Computed ionisation energy and electron affinity for single layers

For 10 single layers, we calculated the ionisation energy and electron affinity. The calculations used r2SCAN+rVV10 and were carried out in VASP. The crystal structures were relaxed beforehand with PBE+D3(BJ).

```
crystal  ionisation energy (eV)  electron affinity (eV)
SiGe2P3                    5.91                   3.895
PtSnS4                     6.39                   4.961
WMoS4                      6.03                   4.100
HfSeS                      6.12                   5.039
TiSnS4                     6.64                   6.375
WMoSe4                     5.42                   3.773
GaInSe2                    6.25                   4.102
PtSe2                      5.97                   4.419
WMoO4                      6.90                   5.644
Sb2Te3                     5.04                   4.098
```

- The electron affinity and the ionisation energy mostly move together. A larger electron affinity usually comes with a higher ionisation energy.
- HfSeS and PtSnS4 break the pattern. The electron affinity of HfSeS, 5.039 eV, is larger than the 4.961 eV of PtSnS4. Even so, its ionisation energy is lower: 6.12 eV against 6.39 eV.
- Of all the crystals here, WMoO4 has the highest ionisation energy, at 6.90 eV. Sb2Te3 has the lowest, at 5.04 eV.